## Table of change in volume per atom and distance to the site's neighbours: titanium-doped crystals that contain oxygen

For 10 titanium-doped crystals that contain oxygen we calculated the change in volume per atom and distance to the site's neighbours with PET-OMat-S in UPET. The values are set out in the following table.

```
crystal    crystal structure                      defect  change in volume (%)  mean distance to neighbours (Å)
LaVO4               I4_1/amd  Ti-doped, cell of 36 atoms                   0.7                           1.8329
BiVO4                 I4_1/a  Ti-doped, cell of 24 atoms                   0.1                           1.8503
AlFe2O4               spinel  Ti-doped, cell of 28 atoms                   3.0                           1.8534
MgTa2O6             P4_2/mnm  Ti-doped, cell of 36 atoms                  −0.5                           1.9885
HfV2MoO8                Cmmm  Ti-doped, cell of 24 atoms                   0.7                           1.9997
VAl3O6                    R3  Ti-doped, cell of 40 atoms                  −0.1                           2.0067
BiFeO3                   R3c  Ti-doped, cell of 30 atoms                   0.4                           2.0152
Sb2O5                   C2/c  Ti-doped, cell of 28 atoms                  −0.2                           2.0210
Sc2AlGaO6                 R3  Ti-doped, cell of 40 atoms                  −0.5                           2.0256
LuYTa2O8                  P2  Ti-doped, cell of 24 atoms                  −1.6                           2.0381
```

- Ti-doped LuYTa2O8 shows the largest distance to the site's neighbours in the table, at 2.0381 Å, whilst Ti-doped LaVO4 shows the smallest, at 1.8329 Å.
- There is a general tendency for the change in volume per atom to be smaller where the distance to the site's neighbours is larger.
- Ti-doped BiFeO3 and Ti-doped MgTa2O6 are an exception: the distance to the site's neighbours of Ti-doped BiFeO3 is larger (2.0152 Å against 1.9885 Å), but its change in volume per atom of 0.4 % is larger than that of Ti-doped MgTa2O6 (−0.5 %).
- Ti-doped HfV2MoO8 and Ti-doped BiVO4 are a further exception: Ti-doped HfV2MoO8 has the larger distance to the site's neighbours (1.9997 Å against 1.8503 Å), yet its change in volume per atom, at 0.7 %, is larger than that of Ti-doped BiVO4 at 0.1 %.
- Ti-doped BiVO4 and Ti-doped AlFe2O4 have nearly the same distance to the site's neighbours (1.8503 Å and 1.8534 Å) but clearly different changes in volume per atom (0.1 % and 3.0 %).